The table covers 10 films with (110) faces. Each row gives mean nearest-neighbour distance and surface energy as calculated with PET-OMat-S, using UPET 0.3.1.

| crystal | crystal structure | film | mean nearest-neighbour distance (Å) | surface energy (J/m²) |
|---|---|---|---|---|
| Mn3Si(110) | Fm-3m | 5.9 Å | 2.4305 | 2.29 |
| NiMo(110) | P4/nmm | 11.1 Å | 2.5053 | 2.22 |
| GeN2(110) | Pa-3 | 9.9 Å | 1.6027 | 1.97 |
| ZnO(110) | rock salt | 7.6 Å | 2.0863 | 1.41 |
| LuInCu2(110) | Heusler | 4.6 Å | 2.7463 | 1.12 |
| AlAs(110) | zinc blende | 16.2 Å | 2.4665 | 0.71 |
| ReMoTe2S2(110) | Imm2 | 10.1 Å | 2.4781 | 0.55 |
| SnAs(110) | rock salt | 12.1 Å | 2.7811 | 0.39 |
| NaCl(110) | rock salt | 6.0 Å | 2.7849 | 0.33 |
| Sn(110) | fcc | 6.8 Å | 3.1040 | 0.20 |

As a rule, though not a strict one, a crystal with a higher surface energy has a smaller mean nearest-neighbour distance. Compare Mn3Si(110) with GeN2(110). The surface energy is 2.29 J/m² for Mn3Si(110) and 1.97 J/m² for GeN2(110). The mean nearest-neighbour distance is 2.4305 Å and 1.6027 Å. So Mn3Si(110) has the higher surface energy and yet the larger mean nearest-neighbour distance. GeN2(110) has the smallest mean nearest-neighbour distance, 1.6027 Å, and Sn(110) the largest, 3.1040 Å.